# Calculated longitudinal speed of sound and density for a set of crystals of space group P4/mmm

For 9 crystals of space group P4/mmm, the longitudinal speed of sound and density were computed with LDA in GPAW 26.7.0. The table shows them. The mean atomic mass column comes from the formula, not from the calculations.

```
crystal	mean atomic mass (u)	longitudinal speed of sound (km/s)	density (g/cm³)
RbMg4As2P	45.4	4.30	3.2
BaTaNO2	72.9	6.67	9.1
Hg2Ir	197.8	3.69	16.1
LaPd2Pb	139.7	3.42	11.1
SnPb	163.0	2.69	9.9
VPd	78.7	6.31	9.8
HfIr	185.4	4.21	18.6
CaTaNO2	53.4	7.43	7.2
CaMgSe2	55.6	5.26	4.1
```

CaTaNO2 has the highest longitudinal speed of sound in the table (7.43 km/s). The lowest longitudinal speed of sound belongs to SnPb (2.69 km/s). In most cases, the crystal with the higher longitudinal speed of sound has the lower mean atomic mass. An exception is BaTaNO2: its longitudinal speed of sound is higher than that of RbMg4As2P (6.67 km/s against 4.30 km/s), yet its mean atomic mass is higher (72.9 u against 45.4 u). A further exception is Hg2Ir compared with SnPb. Hg2Ir has the higher longitudinal speed of sound (3.69 km/s versus 2.69 km/s), while its mean atomic mass of 197.8 u is higher than that of SnPb, which is 163.0 u.